Here we compare 13 crystals that contain gallium by their mean nearest-neighbour distance, Young's modulus and bulk modulus. The values are not measured but calculated, with PET-OMat-S in UPET 0.3.1.

```
crystal      structure  mean nearest-neighbour distance (Å)  Young's modulus (GPa)  bulk modulus (GPa)
Al2GaB3N6           Cm                               1.6507                  343.9              236.88
AlGa3H12          R-3m                               1.7479                   61.8               28.39
ScAl3GaInN6         Cm                               1.9432                  209.0              161.15
GaIn3N4             Pm                               2.0747                  162.5              127.44
Ga3InN4         P4/mmm                               2.1015                  272.6              179.73
TaNbGa2N4        P-6m2                               2.1531                  417.1              263.11
GaInS3              Cm                               2.3146                   32.2               23.37
Li2AlGaGe2        Ima2                               2.6040                  113.7               61.37
Ga5BiSb4            Cm                               2.6984                   65.9               40.95
Ga2SnTe          I-42d                               2.7019                   48.5               35.28
SrGa2CdPd       P4/nmm                               2.7705                   48.7               56.46
YGaPt            P-62m                               2.7907                   92.3              104.41
Hf2GaRh           Pmmm                               2.8574                   79.6              137.26
```

The highest bulk modulus in the table belongs to TaNbGa2N4, at 263.11 GPa, and the lowest to GaInS3, at 23.37 GPa. By and large, bulk modulus and Young's modulus rise together in this table, with a higher bulk modulus usually meaning a higher Young's modulus.

Not every pair fits, however. For Hf2GaRh and Li2AlGaGe2 the bulk modulus is 137.26 GPa and 61.37 GPa, and the Young's modulus is 79.6 GPa and 113.7 GPa, so the higher bulk modulus here goes with the lower Young's modulus. Among the crystals listed, 5 contain nitrogen. Their bulk modulus averages 193.66 GPa, compared with 60.94 GPa for the others.